## Nickel vacancies in crystals that contain silicon, computed outward shift of the neighbours, defect formation energy and maximum shift of a host atom

For 12 nickel vacancies in crystals that contain silicon, the outward shift of the neighbours, defect formation energy and maximum shift of a host atom were calculated with SevenNet-l3i5 using SevenNet. The results are collected in the following table.

```
crystal      crystal structure                                      defect  mean outward shift of neighbours (Å)  defect formation energy (eV)  max. shift of a host atom (Å)
HfCoNiSi2                I-4m2                Ni vacancy, cell of 24 atoms                                 -0.23                         1.375                          0.241
CoNi2Si6                  Immm                Ni vacancy, cell of 35 atoms                                 -0.14                         1.377                          0.145
CoNi4Si10                 Immm  Ni vacancy (site 1 of 2), cell of 29 atoms                                 -0.13                         1.411                          0.137
CoNi3Si8                 Pm-3m                Ni vacancy, cell of 23 atoms                                 -0.08                         1.474                          0.085
CoNiSi4                   R-3m                Ni vacancy, cell of 23 atoms                                 -0.08                         1.569                          0.096
NiSi2                 fluorite                Ni vacancy, cell of 23 atoms                                 -0.07                         1.444                          0.071
NiSi                     P2_13                Ni vacancy, cell of 31 atoms                                 -0.06                        -0.022                          0.188
Ni3PtSi4                    Pm  Ni vacancy (site 2 of 3), cell of 31 atoms                                 -0.05                         1.444                          0.315
Co3NiSi3Ge                  R3                Ni vacancy, cell of 31 atoms                                 -0.04                         0.923                          0.164
Ni5Pt3Si8                   Cm  Ni vacancy (site 4 of 4), cell of 31 atoms                                 -0.03                         1.381                          0.198
Ni2Si             antifluorite                Ni vacancy, cell of 23 atoms                                 -0.03                         1.098                          0.031
Co2Ni3PtSi6                 Pm  Ni vacancy (site 2 of 3), cell of 23 atoms                                  0.00                         1.232                          0.129
```

Of the crystals in the table, the Ni vacancy in Ni3PtSi4 has the largest maximum shift of a host atom (0.315 Å) and the Ni vacancy in Ni2Si the smallest (0.031 Å). For these crystals, knowing the defect formation energy gives little indication of the maximum shift of a host atom. Of the crystals in the table, 3 contain platinum. Their mean maximum shift of a host atom is 0.214 Å, while that of the other crystals is 0.129 Å.

Only neutral defects are considered, and the pure elements serve as the reservoir for the atoms exchanged.